# Table of Fermi velocity and density of states near the Fermi level for crystals of two elements

For 10 crystals of two elements, the Fermi velocity and density of states near the Fermi level were calculated with r2SCAN in Quantum ESPRESSO and are given below. Geometries were taken from a prior relaxation with PBE. The mean atomic mass follows directly from the composition and is not a calculated quantity.

```
crystal             mean Fermi velocity (×10⁵ m/s)  mean atomic mass (u)  DOS within 0.2 eV of the Fermi level (states/eV per atom)
LiAg2 (CdI2 type)                             11.6                    74                                                      0.280
WMo2 (Fmmm)                                    7.5                   125                                                      0.518
NbW (Cmmm)                                     7.1                   138                                                      0.656
FeSi (zinc blende)                             4.9                    42                                                      0.927
CoRu (R-3m)                                    4.8                    80                                                      0.862
TaP (WC type)                                  3.7                   106                                                      0.155
VH2 (fluorite)                                 3.6                    18                                                      0.458
BeCo (CsCl type)                               3.5                    34                                                      0.867
CuO (P4_2/mmc)                                 3.1                    40                                                      0.531
FeSi2 (P4/mmm)                                 2.5                    37                                                      0.356
```

LiAg2 has the highest Fermi velocity in the table (11.6 ×10⁵ m/s), and FeSi2 has the lowest Fermi velocity (2.5 ×10⁵ m/s). The Fermi velocity follows the mean atomic mass in most cases: a higher mean atomic mass, a higher Fermi velocity. Compare NbW and LiAg2: mean atomic mass 138 u and 74 u, Fermi velocity 7.1 ×10⁵ m/s and 11.6 ×10⁵ m/s. Despite the higher mean atomic mass, NbW has the lower Fermi velocity.